Crystals of space group Fm-3m: lattice parameter a and minimum direct gap

The table lists 8 crystals of space group Fm-3m with their lattice parameter a and minimum direct gap. All values were calculated with PBE+U in SIESTA 5.4.2.

\begin{tabular}{lrr}
\hline
crystal & a (Å) & minimum direct gap (eV) \\
\hline
Ti2SnPbO6 & 7.974 & 1.84 \\
HfTiPb2O6 & 8.161 & 2.53 \\
BaTi2SnO6 & 8.029 & 2.11 \\
K2TaVO6 & 7.856 & 0.76 \\
ZrZnF6 & 8.108 & 6.49 \\
Cs2NaBiF6 & 9.250 & 5.15 \\
K2TaNbO6 & 8.046 & 1.67 \\
K2TaSbO6 & 8.076 & 1.75 \\
\hline
\end{tabular}

Here lattice parameter a and minimum direct gap mostly rise together. A larger lattice parameter a usually comes with a larger minimum direct gap. K2TaNbO6 and Ti2SnPbO6 break the pattern. With 8.046 Å against 7.974 Å, K2TaNbO6 has the larger lattice parameter a. Its minimum direct gap of 1.67 eV is smaller than the 1.84 eV of Ti2SnPbO6. For the 3 crystals that contain potassium, the minimum direct gap averages 1.39 eV. For all the others it averages 3.62 eV. ZrZnF6 has the largest minimum direct gap in the table, at 6.49 eV. K2TaVO6 has the smallest minimum direct gap, at 0.76 eV.